The maximum shift of a host atom and outward shift of the neighbours of 10 molybdenum vacancies were determined by MACE-MPA-0+D3(BJ) calculations in MACE and are presented below.

| crystal | crystal structure | defect | max. shift of a host atom (Å) | mean outward shift of neighbours (Å) |
|---|---|---|---|---|
| WMoTeSe3 | Imm2 | Mo vacancy, cell of 23 atoms | 0.344 | -0.110 |
| Mo2TeS3 | P3m1 | Mo vacancy (next to 3 S and 3 Te), cell of 23 atoms | 0.233 | -0.110 |
| Mo2TeSeS2 | P3m1 | Mo vacancy (next to 3 S and 3 Te), cell of 23 atoms | 0.214 | -0.107 |
| MoSe2 | – | Mo vacancy, sheet, cell of 35 atoms | 0.194 | -0.193 |
| W2Mo2Se7S | Cm | Mo vacancy (site 1 of 2), cell of 23 atoms | 0.162 | -0.130 |
| W2Mo2TeSe7 | P3m1 | Mo vacancy (next to 6 Se), cell of 35 atoms | 0.162 | -0.158 |
| Mo2Se3S | P3m1 | Mo vacancy (next to 3 S and 3 Se), cell of 23 atoms | 0.155 | -0.122 |
| WMo3Se4S4 | P3m1 | Mo vacancy (site 3 of 3), cell of 35 atoms | 0.154 | -0.136 |
| Mo4TeSe3S4 | P3m1 | Mo vacancy (site 3 of 4), cell of 35 atoms | 0.142 | -0.123 |
| MoS2 | P6_3/mmc | Mo vacancy, +2% biaxial strain in the (0001) plane, cell of 23 atoms | 0.101 | -0.100 |

The maximum shift of a host atom ranges from 0.101 Å for the Mo vacancy in MoS2 to 0.344 Å for the Mo vacancy in WMoTeSe3. The present results reveal no clear association between outward shift of the neighbours and maximum shift of a host atom. The mean maximum shift of a host atom is 0.166 Å for the 7 crystals that contain sulfur and 0.233 Å for all others.